The formation energy, maximum atomic spin moment and degree of spin polarisation near the Fermi level of crystals of space group P4/mmm from calculation

Gathered in the table are 10 crystals of space group P4/mmm, together with their formation energy, maximum atomic spin moment and degree of spin polarisation near the Fermi level as calculated with GPAW using PBE.

```
crystal,formation energy (eV/atom),max. spin moment of an atom (μB),degree of spin polarisation (%)
Fe2CoAu,0.1130,2.737,68.17
Fe6NiCu,0.0770,2.609,43.70
Mn4CoNi5,0.0224,3.454,66.49
MnCoNi6,-0.0441,3.252,68.01
Fe5Co3Pt2,-0.1102,3.017,57.25
TiCoGe2,-0.2436,0.205,10.24
BaCoCO2,-0.5332,0.910,46.64
La2AlFeS6,-1.2091,2.390,53.19
Ba2FeNiO6,-1.6338,2.822,64.65
Ba2MnCrO6,-2.1759,2.936,99.78
```

Of the crystals in the table, Ba2MnCrO6 has the highest degree of spin polarisation near the Fermi level, at 99.78 %, while TiCoGe2 has the lowest, at 10.24 %. Taken together, the entries show the degree of spin polarisation near the Fermi level growing with the maximum atomic spin moment in most cases, so that a larger maximum atomic spin moment mostly goes with a higher degree of spin polarisation near the Fermi level. One pair that goes against it is Mn4CoNi5 and Ba2MnCrO6. Although Mn4CoNi5 has the larger maximum atomic spin moment, 3.454 μB compared with 2.936 μB, its degree of spin polarisation near the Fermi level of 66.49 % is lower than the 99.78 % of Ba2MnCrO6. For the 3 crystals that contain manganese, the mean degree of spin polarisation near the Fermi level comes to 78.09 %, and for the remaining crystals to 49.12 %.

Whether all of these crystals can be made is not something calculations of this kind can settle, and some of them exist only on paper.